### Crystals of space group P-3m1: density and mean nearest-neighbour distance

Calculations with PBEsol in GPAW give the density and mean nearest-neighbour distance shown here. The set holds 9 crystals of space group P-3m1. Mean atomic mass needs no calculation. The formula alone gives it.

| crystal | density (g/cm³) | mean atomic mass (u) | mean nearest-neighbour distance (Å) |
|---|---|---|---|
| Pt3SnTe8 | 9.41 | 143.7 | 2.7238 |
| Ti3CN2 | 5.33 | 30.6 | 2.1150 |
| GeSn2S3 | 5.11 | 67.7 | 2.7795 |
| TiGeO4 | 2.23 | 30.7 | 1.7640 |
| BaHfN2O8 | 4.91 | 39.3 | 1.5386 |
| InAu3Sn4 | 10.18 | 147.6 | 2.8355 |
| ZrHf5C2N4 | 12.46 | 88.6 | 2.2588 |
| InAg2Au | 12.01 | 131.9 | 2.8777 |
| Co2PtSi6 | 6.51 | 53.5 | 2.2983 |

InAg2Au has the largest mean nearest-neighbour distance in the table, at 2.8777 Å. BaHfN2O8 has the smallest mean nearest-neighbour distance, at 1.5386 Å. In most cases, the mean atomic mass is higher when the mean nearest-neighbour distance is larger. This is a tendency, not a law. One exception is Ti3CN2 compared with BaHfN2O8. The mean nearest-neighbour distance of Ti3CN2 is larger (2.1150 Å against 1.5386 Å). Its mean atomic mass, 30.6 u, is still lower than the 39.3 u of BaHfN2O8.